Here I collect 15 crystals that contain calcium and give their band gap, formation energy, mean nearest-neighbour distance and density, each calculated with r2SCAN using VASP.

| crystal | band gap (eV) | formation energy (eV/atom) | mean nearest-neighbour distance (Å) | density (g/cm³) |
|---|---|---|---|---|
| Ca3Ag (Cu3Au type) | 0.000 | 0.0024 | 3.5701 | 2.943 |
| Ca2Cu (Pnma) | 0.000 | −0.0213 | 3.0347 | 2.751 |
| Ba2SrCaNb4O12 (I4/mmm) | 0.000 | −3.1280 | 2.1846 | 6.000 |
| CaLaAuSi3 (Amm2) | 0.000 | −0.7296 | 2.6404 | 5.782 |
| Ca2TiRuO6 (I4/m) | 0.000 | −2.7288 | 2.0433 | 4.766 |
| CaAg (Cmcm) | 0.000 | −0.3083 | 3.0160 | 4.573 |
| BaCaPd4As4 (I4/mmm) | 0.000 | −0.7922 | 2.7193 | 7.250 |
| CaYAsS (P4/mmm) | 0.159 | −2.1011 | 2.8829 | 4.074 |
| Ca3GeS (Pm-3m) | 0.312 | −1.0801 | 2.8378 | 2.594 |
| CaMgAsI (Pmm2) | 1.471 | −1.0946 | 2.7324 | 3.032 |
| CaMgMn3O8 (Cm) | 1.924 | −2.4474 | 1.9167 | 4.223 |
| BaCaZrTiO6 (P4mm) | 2.015 | −3.4831 | 2.0934 | 5.046 |
| SrCaO2 (P-3m1) | 3.776 | −3.1026 | 2.4885 | 4.265 |
| SrCaHf2O6 (I-42m) | 4.806 | −3.7176 | 2.1586 | 7.308 |
| Ca4Cl5F3 (P-43m) | 5.782 | −3.0810 | 2.7143 | 2.590 |

The mean nearest-neighbour distance ranges from 1.9167 Å for CaMgMn3O8 to 3.5701 Å for Ca3Ag. On the whole, the formation energy is higher where the mean nearest-neighbour distance is larger, though not in every case.

Ba2SrCaNb4O12 and CaMgMn3O8 go against this: with 2.1846 Å against 1.9167 Å, Ba2SrCaNb4O12 has the larger mean nearest-neighbour distance, while its formation energy (−3.1280 eV/atom) is lower than that of CaMgMn3O8 (−2.4474 eV/atom). In mean nearest-neighbour distance, BaCaPd4As4 and Ca4Cl5F3 are nearly twins (2.7193 Å and 2.7143 Å). In formation energy they are not, with −0.7922 eV/atom for BaCaPd4As4 and −3.0810 eV/atom for Ca4Cl5F3.